## Calculated surface energy, band gap and electron affinity of films with (001) faces

Here we look at 8 films with (001) faces. For each of them the table gives the surface energy, band gap and electron affinity, calculated with PBEsol in GPAW 26.7.0.

\begin{tabular}{lrrrrr}
\hline
crystal & crystal structure & film & surface energy (J/m²) & band gap (eV) & electron affinity (eV) \\
\hline
ZrO2(001) & rutile & 8.1 Å & 1.96 & 3.0 & 2.155 \\
YWN3(001) & C2/c & 8.7 Å & 1.68 & 1.6 & 4.047 \\
RuSe2(001) & Pa-3 & 8.9 Å & 1.19 & 0.6 & 4.373 \\
Hg2P3Cl(001) & C2/c & 11.2 Å & 0.63 & 0.3 & 4.822 \\
Ba2SnO4(001) & I4/mmm & 13.3 Å & 0.53 & 2.5 & 1.291 \\
CaF2(001) & Pnma & 13.9 Å & 0.53 & 6.6 & 1.109 \\
BaH2(001) & Pnma & 11.6 Å & 0.51 & 2.4 & 1.248 \\
PbSe(001) & rock salt & 15.4 Å & 0.26 & 0.5 & 3.875 \\
\hline
\end{tabular}

The band gap and the electron affinity tend to move in opposite directions: where the band gap is larger, the electron affinity is mostly smaller. An exception is ZrO2(001). Its band gap (3.0 eV) is larger than that of BaH2(001) (2.4 eV), while its electron affinity (2.155 eV) is larger than that of BaH2(001) (1.248 eV).